SIESTA calculations with PBE give the estimated Vickers hardness, Debye temperature, effective hole mass and longitudinal speed of sound listed here for 7 crystals that contain gallium.

| crystal | estimated Vickers hardness (GPa) | elastic Debye temperature (K) | hole mass (mₑ) | longitudinal speed of sound (km/s) |
|---|---|---|---|---|
| GaAlP2 (P-4m2) | 7.2 | 468.3 | 0.27 | 6.73 |
| Al2GaBAs4 (P-42m) | 7.3 | 403.4 | 0.16 | 5.74 |
| Al2GaAs3 (I-4m2) | 6.0 | 361.3 | 0.16 | 5.42 |
| GaIn2P3 (Cc) | 5.3 | 320.9 | 0.16 | 5.00 |
| GaAlAs2 (P-4m2) | 6.1 | 352.0 | 0.14 | 5.26 |
| Ga2AsP (P-4m2) | 7.0 | 373.5 | 0.12 | 5.41 |
| Al2GaSb3 (I-4m2) | 4.4 | 272.4 | 0.10 | 4.42 |

A higher longitudinal speed of sound is mostly found in crystals whose Debye temperature is higher. Compare Ga2AsP and Al2GaAs3: the Debye temperature is higher for Ga2AsP (373.5 K, against 361.3 K), but the longitudinal speed of sound is lower (5.41 km/s, against 5.42 km/s). Debye temperature ranges from 272.4 K for Al2GaSb3 to 468.3 K for GaAlP2.